Mean nearest-neighbour distances of crystals of space group Cmmm

For 14 crystals of space group Cmmm, the mean nearest-neighbour distances were calculated with LDA. The calculations were run in VASP, and the results are collected in the table below. Unlike the other columns, the mean atomic mass comes from the formula alone.

```
crystal    mean atomic mass (u)  mean nearest-neighbour distance (Å)
NbV2W3                      124                                 2.61
TaAl                        104                                 2.78
Ta3WC4                       97                                 2.20
LiLa4AuO8                    63                                 2.08
LiLa4AgO8                    57                                 2.10
Fe2Co                        57                                 2.39
LiLa4CuO8                    54                                 2.11
SnTeO4                       52                                 2.08
Co3IrSi8                     49                                 2.29
NaLiTa2O6                    49                                 2.05
Ga3InN4                      48                                 2.12
Nb2O5                        38                                 1.92
Cr4CN3                       33                                 2.00
Si3GeO8                      24                                 1.78
```

A larger mean nearest-neighbour distance usually goes together with a higher mean atomic mass in this table. Co3IrSi8 and LiLa4AuO8 run against this tendency. Co3IrSi8 has the larger mean nearest-neighbour distance (2.29 Å against 2.08 Å), yet its mean atomic mass is lower (49 u against 63 u).